**Computed density of states near the Fermi level and surface energy of films that contain titanium**

The values of density of states near the Fermi level and surface energy in the table come from r2SCAN calculations in GPAW on 9 films that contain titanium.

\begin{tabular}{lrrrr}
\hline
crystal & crystal structure & film & DOS within 0.2 eV of the Fermi level (states/eV per atom) & surface energy (J/m²) \\
\hline
Ti3CN2(010) & Cmmm & 19.1 Å & 0.34 & 1.660 \\
TiNbGe4(110) & F222 & 4.3 Å & 0.37 & 1.136 \\
TiNiGe2(100) & Pmn2\_1 & 7.7 Å & 0.56 & 1.204 \\
TiRu(110) & CsCl type & 12.9 Å & 0.58 & 2.783 \\
TiVCN(110) & P4/mmm & 10.4 Å & 0.58 & 1.436 \\
HfTiN(010) & Cmmm & 14.9 Å & 0.70 & 2.790 \\
TiW(100) & Cmmm & 7.9 Å & 1.20 & 2.738 \\
ZrTi2(11-20) & P-6m2 & 7.0 Å & 1.76 & 2.096 \\
Ti2Cu(001) & I4/mmm & 5.3 Å & 2.58 & 2.798 \\
\hline
\end{tabular}

Crystals with a higher surface energy mostly have a higher density of states near the Fermi level as well. One exception involves Ti3CN2(010) and TiNiGe2(100). The surface energy of Ti3CN2(010) is higher (1.660 J/m² against 1.204 J/m²), but its density of states near the Fermi level is lower (0.34 states/eV per atom against 0.56 states/eV per atom). The density of states near the Fermi level ranges from 0.34 states/eV per atom for Ti3CN2(010) to 2.58 states/eV per atom for Ti2Cu(001).